The following table summarises calculated volumes per atom for 14 crystals that contain tin, obtained with r2SCAN in VASP. The mean atomic mass given in the table is not a calculated result but follows directly from the chemical formula.

```
crystal     structure  volume per atom (Å³)  mean atomic mass (u)
SnTe2            Pa-3                36.640                124.64
Si3Sn2Pb3          Cm                31.043                117.91
Cu2HgSnTe4       Aem2                30.264                119.60
In3Sn           Fm-3m                26.935                115.79
CaSnSe2        P4/mmm                26.834                 79.18
MgZnSn2As4        I-4                26.446                 78.35
SiGe6Sn          P3m1                23.947                 72.82
Ge2Sn3         P4/mbm                23.926                100.28
Al2Sn          I4/mmm                19.961                 57.56
Li2CdSn       Heusler                18.701                 61.25
Si3Sn2C3           Pm                16.996                 44.71
BaSnF6           P2/m                16.160                 46.25
Si3GeSn2C4        R3m                14.513                 44.23
MgZnSn4O10       Amm2                13.073                 45.28
```

Sorting the crystals by mean atomic mass reveals a general tendency for the volume per atom to be larger where the mean atomic mass is higher. A counterexample is provided by Ge2Sn3, whose mean atomic mass of 100.28 u is higher than the 78.35 u of MgZnSn2As4, while its volume per atom of 23.926 Å³ is smaller than that of MgZnSn2As4, which is 26.446 Å³. At 36.640 Å³, the volume per atom of SnTe2 is largest among these crystals, and at 13.073 Å³, that of MgZnSn4O10 is smallest. Calculations of this kind do not show whether all of these crystals can actually be made, and some of them exist only on paper.